**Crystals of space group C2/m compared by volume per atom, density and density of states near the Fermi level**

We use CP2K to calculate, with PBEsol, the volume per atom, density and density of states near the Fermi level of 9 crystals of space group C2/m. The table collects the results.

```json
[
  {"crystal": "Cu3Pt", "volume per atom (Å³)": 12.5, "density (g/cm³)": 12.77, "DOS within 0.2 eV of the Fermi level (states/eV per atom)": 0.38},
  {"crystal": "VW2Si6", "volume per atom (Å³)": 13.2, "density (g/cm³)": 8.21, "DOS within 0.2 eV of the Fermi level (states/eV per atom)": 0.30},
  {"crystal": "WMo5", "volume per atom (Å³)": 15.6, "density (g/cm³)": 11.81, "DOS within 0.2 eV of the Fermi level (states/eV per atom)": 0.56},
  {"crystal": "TaW2Si6", "volume per atom (Å³)": 13.8, "density (g/cm³)": 9.58, "DOS within 0.2 eV of the Fermi level (states/eV per atom)": 0.24},
  {"crystal": "Ta2S5", "volume per atom (Å³)": 29.2, "density (g/cm³)": 4.25, "DOS within 0.2 eV of the Fermi level (states/eV per atom)": 0.05},
  {"crystal": "Re2W5", "volume per atom (Å³)": 15.4, "density (g/cm³)": 19.96, "DOS within 0.2 eV of the Fermi level (states/eV per atom)": 0.71},
  {"crystal": "Ni3Sn2Sb2", "volume per atom (Å³)": 18.5, "density (g/cm³)": 8.41, "DOS within 0.2 eV of the Fermi level (states/eV per atom)": 0.45},
  {"crystal": "AlCu", "volume per atom (Å³)": 13.9, "density (g/cm³)": 5.42, "DOS within 0.2 eV of the Fermi level (states/eV per atom)": 0.20},
  {"crystal": "TaSb2", "volume per atom (Å³)": 22.9, "density (g/cm³)": 10.26, "DOS within 0.2 eV of the Fermi level (states/eV per atom)": 0.14}
]
```

Where the density is higher, the density of states near the Fermi level tends to be higher too. Compare TaSb2 and VW2Si6. The density of TaSb2 is higher, 10.26 g/cm³ against 8.21 g/cm³, but its density of states near the Fermi level is lower: 0.14 states/eV per atom against 0.30 states/eV per atom.